Table of maximum gap near the Fermi level, outward shift of the neighbours and defect formation energy for point defects in crystals that contain tellurium

Listed are 7 point defects in crystals that contain tellurium with their maximum gap near the Fermi level, outward shift of the neighbours and defect formation energy, as calculated in GPAW with PBE+D3(BJ).

\begin{tabular}{lrrrrr}
\hline
crystal & crystal structure & defect & max. gap near the Fermi level (eV) & mean outward shift of neighbours (Å) & defect formation energy (eV) \\
\hline
WMoTe2S2 & P3m1 & S vacancy (next to 3 W), cell of 23 atoms & 0.4 & -0.07 & 3.92 \\
Ga4Te3S & P3m1 & S vacancy, cell of 31 atoms & 0.3 & -0.03 & 3.38 \\
Ga8Te3Se3S2 & Pm & S vacancy (site 1 of 2), cell of 31 atoms & 0.5 & 0.36 & 3.15 \\
Ga8Te2Se5S & Pm & Se vacancy (site 2 of 5), cell of 31 atoms & 0.2 & -0.11 & 3.06 \\
Ga2TeSe & P-6m2 & Ga vacancy (next to 1 Ga and 3 Se), cell of 31 atoms & 0.2 & -0.53 & 2.64 \\
Mo2TeSe3 & Pmm2 & Te vacancy, cell of 23 atoms & 0.2 & -0.09 & 2.63 \\
WMoTeSe3 & P3m1 & Se-on-Te antisite, cell of 24 atoms & 0.7 & -0.03 & -0.73 \\
\hline
\end{tabular}

In most pairs of crystals, the one with the larger outward shift of the neighbours also had the larger maximum gap near the Fermi level. Against this tendency, the S vacancy in Ga4Te3S had a larger outward shift of the neighbours than the S vacancy in WMoTe2S2 (-0.03 Å and -0.07 Å) but a smaller maximum gap near the Fermi level (0.3 eV and 0.4 eV). At the top of the range in outward shift of the neighbours stood the S vacancy in Ga8Te3Se3S2 with 0.36 Å, and at the bottom the Ga vacancy in Ga2TeSe with -0.53 Å. A mean outward shift of the neighbours of 0.04 Å was found for the 4 crystals that contain sulfur, and of -0.22 Å for the others.

Each defect was neutral, and its energy was calculated for exchange of atoms with the pure elements.